Calculated values of the electronic permittivities follow for 10 crystals of four elements. The method is PBEsol, and the program is Quantum ESPRESSO. The mean atomic mass comes from the formula alone, not from the calculations.

```
crystal	structure	mean atomic mass (u)	electronic relative permittivity
NaAgAu2F8	I422	56	3.672
ZnCdC2O6	R-3	30	3.468
BaC2S2N2	C2/c	36	3.470
NbCu3Se2S2	Cmm2	63	7.442
KAlSiO4	P31c	23	2.492
BeCdSeS	P3m1	58	6.276
Cs2LiBiBr6	Fm-3m	96	4.000
HfSi4GeN8	I-4	34	5.500
Na6BrClO2	Fm-3m	29	3.092
Cs2NaScI6	Fm-3m	110	4.046
```

The mean atomic mass and the electronic permittivity tend to rise together. An exception: NaAgAu2F8, with a higher mean atomic mass than HfSi4GeN8 (56 u against 34 u), has an electronic permittivity of 3.672, which is lower than the 5.500 of HfSi4GeN8.

Likewise, Cs2LiBiBr6 has a higher mean atomic mass than BeCdSeS (96 u vs. 58 u) and nevertheless a lower electronic permittivity (4.000 vs. 6.276). The electronic permittivity ranges from 2.492 for KAlSiO4 to 7.442 for NbCu3Se2S2. For the 3 crystals that contain sulfur, the electronic permittivity averages 5.729, compared with 3.753 for all others.